Overview of band gap and formation energy in crystals that contain magnesium

Below are the band gap and formation energy of 10 crystals that contain magnesium. All values were calculated with PBEsol using VASP.

| crystal | structure | band gap (eV) | formation energy (eV/atom) |
|---|---|---|---|
| CaYbMg4 | P-6m2 | 0.000 | -0.103 |
| MgCrO4 | I4_1/amd | 1.974 | -2.147 |
| Mg3Hf2O7 | Cmc2_1 | 4.472 | -3.157 |
| MgSn3 | P6_3/mmc | 0.000 | -0.077 |
| Mg4AsBrCl4 | Amm2 | 2.318 | -1.420 |
| BaSrMg4Sb4 | C2/m | 0.837 | -0.765 |
| Mg2Zn2CdTe5 | Pm | 1.212 | -0.545 |
| Mg3ZnO4 | R-3m | 3.260 | -2.465 |
| Mg7HgTe2S6 | P3m1 | 0.400 | -1.069 |
| CaMgSi | Pnma | 0.000 | -0.464 |

In most cases, the crystals whose formation energy is higher have a smaller band gap. Compared with Mg7HgTe2S6, Mg2Zn2CdTe5 has the higher formation energy (-0.545 eV/atom against -1.069 eV/atom), yet its band gap, at 1.212 eV against 0.400 eV, is larger.